The following table contains the volume per atom and band gap of 6 crystals with the half-Heusler structure that contain carbon. None of the values are measured. They were obtained from calculations with r2SCAN in VASP 6.6.1. Unlike the other columns, the mean atomic mass is not calculated but is fixed by the chemical formula.

<table>
<tr><th>crystal</th><th>mean atomic mass (u)</th><th>volume per atom (Å³)</th><th>band gap (eV)</th></tr>
<tr><td>LiGaC</td><td>29.56</td><td>10.1</td><td>1.28</td></tr>
<tr><td>LiAlC</td><td>15.31</td><td>9.8</td><td>1.17</td></tr>
<tr><td>LiInC</td><td>44.59</td><td>12.9</td><td>0.35</td></tr>
<tr><td>GaCuC</td><td>48.43</td><td>11.1</td><td>0.00</td></tr>
<tr><td>GaAgC</td><td>63.20</td><td>13.9</td><td>0.00</td></tr>
<tr><td>LiTlC</td><td>74.44</td><td>14.3</td><td>0.00</td></tr>
</table>

In this set, LiTlC stands at the top in volume per atom, with 14.3 Å³, and LiAlC at the bottom, with 9.8 Å³. The mean atomic mass and the volume per atom tend to rise together: most crystals with a higher mean atomic mass also have a larger volume per atom. A case that does not fit is that of GaCuC and LiInC. The mean atomic mass is 48.43 u for GaCuC and 44.59 u for LiInC, and the volume per atom is 11.1 Å³ and 12.9 Å³, so the crystal with the higher mean atomic mass here has the smaller volume per atom.